Table of mean nearest-neighbour distance and density for crystals that contain strontium

What follows is a table of mean nearest-neighbour distance and density for 19 crystals that contain strontium, computed with SevenNet-0 in SevenNet.

| crystal | mean nearest-neighbour distance (Å) | density (g/cm³) |
|---|---|---|
| SrBi2O6 (P-31m) | 2.200 | 6.7 |
| Sr3Sc2ZrO9 (P-3m1) | 2.237 | 4.5 |
| SrCaTaGaO6 (I-4) | 2.105 | 6.4 |
| Ba2SrTi3O9 (Cm) | 2.057 | 5.5 |
| SrZn2Ge2 (I4/mmm) | 2.758 | 5.7 |
| Sr2ZrTiO6 (Pmm2) | 2.092 | 4.9 |
| Sr2CuWO6 (I4/m) | 2.096 | 6.6 |
| Sr2Ca2As2O (Imm2) | 2.666 | 3.9 |
| Sr3MgO4 (Pm-3m) | 2.523 | 4.5 |
| SrHf2PbO6 (I-42m) | 2.201 | 8.8 |
| SrPt2 (cubic Laves) | 2.952 | 12.9 |
| SrHfZn2 (P4/mmm) | 3.008 | 7.1 |
| SrZrO3 (P4mm) | 2.193 | 5.1 |
| SrRu2SnO6 (Fm-3m) | 2.150 | 6.7 |
| SrLaAgTeO6 (F-43m) | 2.169 | 6.4 |
| BaSrHfSnO6 (F-43m) | 2.251 | 7.1 |
| Rb2SrPbBr6 (P2_1/c) | 3.140 | 3.9 |
| Sr2CdWO6 (Imm2) | 2.110 | 6.4 |
| Sr2TiBiO6 (Fm-3m) | 2.183 | 6.1 |

With a mean nearest-neighbour distance of 2.201 Å, SrHf2PbO6 is very close to SrZrO3 at 2.193 Å. Even so, the density of SrHf2PbO6 is 8.8 g/cm³, clearly apart from the 5.1 g/cm³ of SrZrO3. If you sort the crystals by mean nearest-neighbour distance, the density jumps around without any clear trend.